Calculated volume per atom, density, effective electron mass and effective hole mass, crystals of three elements

Calculated values of volume per atom, density, effective electron mass and effective hole mass for 7 crystals of three elements are given below. All runs used PBE in CP2K.

| crystal | volume per atom (Å³) | density (g/cm³) | electron mass (mₑ) | hole mass (mₑ) |
|---|---|---|---|---|
| SiGe5N8 (R-3m) | 10.1 | 5.921 | 0.4 | 0.8 |
| Ge3Sn3N8 (Imm2) | 12.3 | 6.633 | 0.1 | 0.8 |
| CaMgH4 (I4_1md) | 12.6 | 1.503 | 1.0 | 0.9 |
| Ga7As3P4 (R3m) | 22.2 | 4.460 | 0.1 | 0.1 |
| Si3Sn2O10 (Imm2) | 26.5 | 2.011 | 0.8 | 2.6 |
| RbYS2 (R-3m) | 27.6 | 3.588 | 0.5 | 0.6 |
| ZnCd7Se8 (P3m1) | 29.3 | 5.260 | 0.1 | 0.2 |

The table showed a tendency for the density to be lower in crystals whose effective electron mass was larger. SiGe5N8 and Ga7As3P4 were one exception. Although SiGe5N8 had the larger effective electron mass (0.4 mₑ, against 0.1 mₑ for Ga7As3P4), its density of 5.921 g/cm³ was higher than the 4.460 g/cm³ of Ga7As3P4.